## Computed density, volume per atom and formation energy for crystals of space group R32

The table lists the calculated density, volume per atom and formation energy of 8 crystals of space group R32, obtained with PBE+D3 in CP2K.

```
crystal   density (g/cm³)  volume per atom (Å³)  formation energy (eV/atom)
LiHN2O6             2.311                  9.48                      0.9128
HgPbO3              9.952                 15.21                     −0.6473
HgGeO3              8.690                 12.28                     −0.9376
LiAs2HO6            4.991                  8.44                     −0.9646
PbGeO3              8.005                 13.60                     −1.1752
HgSiO3              8.379                 10.97                     −1.4215
LiP2HO6             3.999                  6.89                     −1.4667
BaGeO3              5.742                 14.92                     −1.8206
```

Among these crystals, HgPbO3 has the highest density, at 9.952 g/cm³, and LiHN2O6 the lowest density, at 2.311 g/cm³. Where the volume per atom is larger, the density is mostly higher as well.

Compared with HgGeO3, BaGeO3 has the larger volume per atom (14.92 Å³ against 12.28 Å³), yet its density is lower, at 5.742 g/cm³ against 8.690 g/cm³. Density is given by the mean atomic mass in u over the volume per atom in Å³, times 1.6605 for g/cm³. HgPbO3 and BaGeO3 have nearly the same volume per atom (15.21 Å³ and 14.92 Å³) but clearly different values of density (9.952 g/cm³ and 5.742 g/cm³). The mean density is 3.767 g/cm³ for the 3 crystals that contain hydrogen and 8.154 g/cm³ for the others.